# Crystals of space group P3_121: density and volume per atom

This table contains 11 crystals of space group P3_121 with their density and volume per atom, calculated with LDA in VASP. The mean atomic mass is not a calculated result. It follows from the chemical formula.

```
crystal  mean atomic mass (u)  density (g/cm³)  volume per atom (Å³)
TiO2                    26.62              2.3                 19.28
HfO2                    70.16              4.9                 23.81
Te                     127.60              6.7                 31.41
BPO4                    17.63              3.1                  9.36
AlPO4                   20.33              2.7                 12.51
TaGaO4                  52.44              5.2                 16.90
GaPO4                   27.45              3.7                 12.31
GaAsO4                  34.77              4.4                 13.05
CdTe                   120.00              6.8                 29.48
SnO2                    50.24              5.7                 14.67
SiO2                    20.03              2.7                 12.32
```

The largest volume per atom in the table is that of Te (31.41 Å³), the smallest that of BPO4 (9.36 Å³). In most cases, the larger the volume per atom, the higher the mean atomic mass. The tendency does not hold for TiO2 compared with GaAsO4. Although TiO2 has the larger volume per atom (19.28 Å³, against 13.05 Å³ for GaAsO4), its mean atomic mass of 26.62 u is lower than the 34.77 u of GaAsO4. For BPO4 9.36 Å³, AlPO4 12.51 Å³, GaPO4 12.31 Å³, where only one element changes down its group, volume per atom does not move in one direction throughout.